**Comparing Fermi velocity, density and volume per atom among crystals of space group I4/mmm**

For 6 crystals of space group I4/mmm, the Fermi velocity, density and volume per atom were computed with mBEEF. The program used was VASP 6.6.1. The table summarises the results.

```
crystal  mean Fermi velocity (×10⁵ m/s)  density (g/cm³)  volume per atom (Å³)
Al3W                               3.83              7.5                  14.7
TaAl3                              3.44              7.1                  15.4
TiAl3                              4.79              3.4                  15.6
AlAu2                             11.98             14.7                  15.9
InAu2                             11.66             14.9                  18.8
Au2Sn                             11.59             14.6                  19.4
```

Among these crystals, the Fermi velocity is highest for AlAu2 and lowest for TaAl3, with values of 11.98 ×10⁵ m/s and 3.44 ×10⁵ m/s respectively. In most cases, a crystal whose density is higher also has a Fermi velocity that is higher. Not every crystal fits this picture. For Al3W the density is 7.5 g/cm³, which is higher than the 3.4 g/cm³ of TiAl3, but for TiAl3 the Fermi velocity is 4.79 ×10⁵ m/s, and that of Al3W, 3.83 ×10⁵ m/s, is lower. The 3 crystals that contain gold have a mean Fermi velocity of 11.74 ×10⁵ m/s, while the others have a mean of 4.02 ×10⁵ m/s.